## Crystals of three elements: minimum direct gap and effective electron mass

We ran PBE calculations in GPAW for 11 crystals of three elements, and the table gives their minimum direct gap and effective electron mass. All structures used here come from a prior relaxation with PBEsol.

| crystal | structure | minimum direct gap (eV) | electron mass (mₑ) |
|---|---|---|---|
| SiPbS4 | I-4 | 1.04 | 0.602 |
| LuScO3 | P-3m1 | 3.98 | 1.177 |
| ScAlO3 | C2/m | 4.45 | 1.364 |
| SiGeO4 | Pmn2_1 | 2.92 | 0.380 |
| ZrHf3O8 | Amm2 | 4.51 | 0.885 |
| BSbO4 | I4_1/amd | 1.69 | 0.274 |
| Zn3HgSe4 | Pm | 0.57 | 0.066 |
| SiPbO4 | I-4 | 2.39 | 0.779 |
| Pb6TeS5 | P3m1 | 0.70 | 0.279 |
| Al4GeO8 | C2/m | 4.02 | 0.417 |
| Li5AgCl6 | P-3m1 | 3.51 | 0.730 |

The minimum direct gap and the effective electron mass tend to rise together: a larger minimum direct gap usually comes with a larger effective electron mass. The tendency does not hold for Al4GeO8 and SiPbO4. The minimum direct gap of Al4GeO8 is larger, at 4.02 eV against 2.39 eV, but its effective electron mass is smaller: 0.417 mₑ against 0.779 mₑ. The effective electron mass ranges from 0.066 mₑ for Zn3HgSe4 up to 1.364 mₑ for ScAlO3.